## Calculated Debye temperature, lattice parameter b and lattice parameter a for crystals of space group Pc that contain oxygen

Below are 7 crystals of space group Pc that contain oxygen. For each one, the table shows the Debye temperature, lattice parameter b and lattice parameter a that come out of our SevenNet-0 calculations in SevenNet 0.13.0.

\begin{tabular}{lrrr}
\hline
crystal & elastic Debye temperature (K) & b (Å) & a (Å) \\
\hline
Al3InO6 & 687.19 & 5.1449 & 4.990 \\
HfNbO4 & 443.12 & 5.0168 & 5.064 \\
ScTaO4 & 485.39 & 5.1047 & 5.093 \\
HfWO4 & 295.57 & 5.1955 & 5.127 \\
LuTaO4 & 354.63 & 5.1062 & 5.199 \\
SnSiO4 & 281.03 & 7.7617 & 5.464 \\
Li2Ga2SO3 & 402.10 & 5.5695 & 5.495 \\
\hline
\end{tabular}

If we compare any two crystals, the one with the larger lattice parameter a most often has the lower Debye temperature. Take Li2Ga2SO3 and HfWO4. The lattice parameter a of Li2Ga2SO3 is larger, 5.495 Å against 5.127 Å, but its Debye temperature, 402.10 K, is higher than that of HfWO4, 295.57 K. Of all these crystals, SnSiO4 shows the lowest Debye temperature at 281.03 K, while Al3InO6 reaches 687.19 K, the highest Debye temperature here.